## Calculated band gap, shear modulus, Poisson's ratio and electronic permittivity of crystals that contain scandium

This table contains band gap, shear modulus, Poisson's ratio and electronic permittivity of 6 crystals that contain scandium. The values come from PBEsol calculations run in the unnamed plane-wave code.

```json
[
  {"crystal": "YScSi2O7", "structure": "C2", "band gap (eV)": 4.8, "shear modulus (GPa)": 63.61, "Poisson's ratio": 0.3138, "electronic relative permittivity": 3.5},
  {"crystal": "Na2LiSc3N3Cl3", "structure": "Cm", "band gap (eV)": 3.4, "shear modulus (GPa)": 40.46, "Poisson's ratio": 0.2424, "electronic relative permittivity": 4.9},
  {"crystal": "Sc2SiGeO7", "structure": "Cm", "band gap (eV)": 4.5, "shear modulus (GPa)": 58.56, "Poisson's ratio": 0.3248, "electronic relative permittivity": 3.7},
  {"crystal": "Sc2AlIn2N5", "structure": "C2/m", "band gap (eV)": 1.5, "shear modulus (GPa)": 125.42, "Poisson's ratio": 0.2414, "electronic relative permittivity": 8.7},
  {"crystal": "Sc5AlN6", "structure": "P-6m2", "band gap (eV)": 0.7, "shear modulus (GPa)": 73.28, "Poisson's ratio": 0.3156, "electronic relative permittivity": 7.4},
  {"crystal": "ScGa5N6", "structure": "P3m1", "band gap (eV)": 2.0, "shear modulus (GPa)": 78.96, "Poisson's ratio": 0.3061, "electronic relative permittivity": 6.2}
]
```

Crystals with a higher electronic permittivity tend to have a smaller band gap. Compared with Sc5AlN6, Sc2AlIn2N5 has a higher electronic permittivity (8.7 against 7.4) but a larger band gap (1.5 eV against 0.7 eV), contrary to the tendency. The band gap ranges from 0.7 eV for Sc5AlN6 to 4.8 eV for YScSi2O7.

PBEsol usually underestimates band gaps relative to measurement.